### Calculated volume per atom, effective electron mass and effective hole mass of crystals that contain selenium

The following table gives the calculated volume per atom, effective electron mass and effective hole mass for each of 11 crystals that contain selenium. All values were obtained with r2SCAN+D3(BJ) in the unnamed plane-wave code.

| crystal | structure | volume per atom (Å³) | electron mass (mₑ) | hole mass (mₑ) |
|---|---|---|---|---|
| Th2Se3S3 | Pm | 27.5 | 0.577 | 1.129 |
| GaAg2BSe2S2 | C2 | 19.9 | 0.179 | 0.749 |
| ZrHfSe6 | P-1 | 23.8 | 0.420 | 0.566 |
| SiSeS | P3m1 | 19.8 | 0.347 | 0.542 |
| PtSn2Se2S4 | C2/m | 22.8 | 0.362 | 0.488 |
| Zn5CdTe5Se | P3m1 | 28.1 | 0.145 | 0.343 |
| Bi3SbTe2Se4 | Cm | 30.4 | 0.177 | 0.317 |
| In2SeS | P6_3mc | 28.1 | 0.150 | 0.299 |
| Zr2Hf3Se7S3 | P3m1 | 24.5 | 0.545 | 0.295 |
| GaInSe2 | R3m | 26.9 | 0.128 | 0.254 |
| Zn3Hg3TeSe3S2 | P31m | 25.2 | 0.057 | 0.150 |

A general tendency may be observed here: the larger the effective electron mass, the larger, as a rule, the effective hole mass. One exception is Zr2Hf3Se7S3. Its effective electron mass of 0.545 mₑ exceeds the 0.179 mₑ of GaAg2BSe2S2, while its effective hole mass, at 0.295 mₑ, is smaller than that of GaAg2BSe2S2, at 0.749 mₑ. Although the effective electron mass of GaAg2BSe2S2, 0.179 mₑ, is close to that of Bi3SbTe2Se4, 0.177 mₑ, their effective hole masses differ clearly: 0.749 mₑ against 0.317 mₑ.